### Electron affinity, band gap and ionisation energy across films that contain tellurium

Below are 11 films that contain tellurium with their electron affinity, band gap and ionisation energy, calculated with HSE06 using VASP. The geometries used here had been relaxed with PBEsol first.

| crystal | crystal structure | film | electron affinity (eV) | band gap (eV) | ionisation energy (eV) |
|---|---|---|---|---|---|
| CaTe(110) | – | 9 Å, Ca at the surface | 2.4 | 2.45 | 4.9 |
| BaTe(110) | rock salt | 19.7 Å | 2.5 | 1.94 | 4.4 |
| MgTe(11-20) | wurtzite | 16.0 Å | 3.0 | 3.41 | 6.4 |
| Sn2Pb3Te3Se2(010) | Imm2 | 6.3 Å | 3.1 | 1.08 | 4.2 |
| MnCdTe2(11-20) | P3m1 | 4.5 Å | 3.1 | 2.54 | 5.7 |
| CdTe(11-20) | wurtzite | 6.9 Å | 3.3 | 2.66 | 5.9 |
| ZnBe3Cd2Te3Se3(10-10) | P31m | 18.3 Å | 3.3 | 2.53 | 5.9 |
| BeTe(110) | zinc blende | 9.9 Å | 3.5 | 2.24 | 5.7 |
| GaCuTeS(11-20) | R3m | 7.9 Å | 3.9 | 1.61 | 5.5 |
| Pb3TeSe2(010) | P2_1/m | 6.6 Å | 3.9 | 0.90 | 4.8 |
| InCuTe2(110) | I-42d | 6.5 Å | 4.5 | 0.91 | 5.4 |

By ionisation energy, MgTe(11-20) comes out on top with 6.4 eV and Sn2Pb3Te3Se2(010) at the bottom with 4.2 eV. The ionisation energy mostly goes up with the band gap. BaTe(110) and InCuTe2(110) are an exception. BaTe(110) has a larger band gap than InCuTe2(110) (1.94 eV and 0.91 eV), but a lower ionisation energy (4.4 eV and 5.4 eV). Crystals that contain cadmium (3 of them) average 5.8 eV in ionisation energy, against 5.2 eV for the remainder.